# Crystals that contain carbon: refractive index at 589 nm with excitons and energy of the first bright exciton

For 9 crystals that contain carbon, the refractive index at 589 nm with excitons and energy of the first bright exciton were calculated with HSE06+BSE using VASP 6.6.1, and the results are collected in the table below. The crystal structures were relaxed beforehand with HSE06+D3, a different method from the one used for the values here. The mean atomic mass is not a calculated result but follows directly from the chemical formula.

```
crystal   structure  refractive index at 589 nm, with excitons  mean atomic mass (u)  first bright exciton (eV)
GeH9C3Cl     P2_1/m                                       1.73                  10.9                       4.90
H4CN2O       P2_1/c                                       1.63                   7.5                       4.78
SnH9C3Cl     P2_1/m                                       1.77                  14.2                       4.50
HgH6C2       P2_1/c                                       1.92                  25.6                       4.50
H4CSN2      P-42_1m                                       1.84                   9.5                       4.09
H4CSN2       Pmc2_1                                       1.97                   9.5                       3.74
H4CSN2         Pnma                                       1.99                   9.5                       3.70
H4SeCN2        Pnma                                       2.01                  15.4                       3.28
TeH4CN2      P2_1/c                                       1.99                  21.5                       3.13
```

- The highest refractive index at 589 nm with excitons in the table belongs to H4SeCN2 (2.01). The lowest refractive index at 589 nm with excitons belongs to H4CN2O (1.63).
- On balance, a higher energy of the first bright exciton goes with a lower refractive index at 589 nm with excitons in this set.
- GeH9C3Cl and H4CN2O illustrate an exception: the energy of the first bright exciton of GeH9C3Cl (4.90 eV) is higher than that of H4CN2O (4.78 eV), but the refractive index at 589 nm with excitons of GeH9C3Cl (1.73) is higher than that of H4CN2O (1.63).